For 16 crystals of space group P-6m2, the table gives the density, Fermi velocity and mean nearest-neighbour distance as calculated in VASP at the PBE level. Mean atomic masses need no calculation of the kind above. They are read off the chemical formula.

| crystal | mean atomic mass (u) | density (g/cm³) | mean Fermi velocity (×10⁵ m/s) | mean nearest-neighbour distance (Å) |
|---|---|---|---|---|
| Ag2SnBi | 135.86 | 9.31 | 10.3 | 3.044 |
| Cu3Ge | 65.82 | 8.07 | 10.0 | 2.587 |
| TiBeB | 22.56 | 3.84 | 4.8 | 2.081 |
| MnBC | 25.92 | 5.25 | 4.7 | 1.882 |
| HfWSi2 | 104.62 | 10.57 | 4.3 | 2.619 |
| LaGaGe | 93.75 | 6.59 | 4.2 | 2.776 |
| Al2CoCu | 44.11 | 5.61 | 4.2 | 2.504 |
| GaIr2Pb | 165.34 | 14.22 | 4.0 | 2.640 |
| LaAlGe | 79.51 | 5.57 | 3.7 | 2.771 |
| LaGaCd | 107.01 | 6.88 | 3.7 | 2.970 |
| TiTaRu2 | 107.74 | 11.49 | 3.4 | 2.648 |
| MnFe3 | 55.62 | 9.00 | 3.1 | 2.414 |
| Nb2SiC | 56.48 | 6.65 | 2.9 | 2.381 |
| LiInAsCl | 58.03 | 3.36 | 2.3 | 2.617 |
| Co2PBr | 57.19 | 6.56 | 2.1 | 2.353 |
| TaCoN2 | 66.97 | 10.86 | 1.7 | 2.169 |

In this table the Fermi velocity and the mean nearest-neighbour distance show no clear relation. The Fermi velocity ranges from 1.7 ×10⁵ m/s for TaCoN2 to 10.3 ×10⁵ m/s for Ag2SnBi.